**Computed volume per atom, c-axis Drude plasma energy, c-axis product of resistivity and mean free path and density of states near the Fermi level across crystals of three elements**

This table collects 6 crystals of three elements. Their volume per atom, c-axis Drude plasma energy, c-axis product of resistivity and mean free path and density of states near the Fermi level were calculated with VASP 6.6.1 at the PBE level.

```
crystal   structure  volume per atom (Å³)  c-axis Drude plasma energy (eV)  c-axis product of resistivity and mean free path (×10⁻¹⁶ Ω m²)  DOS within 0.2 eV of the Fermi level (states/eV per atom)
Hf2NbN3       P-3m1                 11.38                            6.992                                                             9.8                                                        0.3
YAg2P2       I4/mmm                 18.75                            7.087                                                             8.1                                                        0.4
Ti2AlCu        P3m1                 15.70                            1.438                                                            53.0                                                        0.6
MoSi2C3        P3m1                 11.26                            1.256                                                           115.1                                                        0.2
AlNi2Se2     I4/mmm                 17.70                            3.921                                                            11.2                                                        1.0
TiAlP2        P-4m2                 21.55                            2.215                                                            26.4                                                        0.8
```

On the whole, density of states near the Fermi level and volume per atom rise together here: a higher density of states near the Fermi level usually comes with a larger volume per atom. The trend does not hold for Ti2AlCu and YAg2P2. Ti2AlCu has a higher density of states near the Fermi level than YAg2P2 (0.6 states/eV per atom and 0.4 states/eV per atom). Its volume per atom of 15.70 Å³ is still smaller than the 18.75 Å³ of YAg2P2. Grouping the rows helps here: the crystals that contain aluminium, 3 in all, have a mean density of states near the Fermi level of 0.8 states/eV per atom, and the others have a mean of 0.3 states/eV per atom.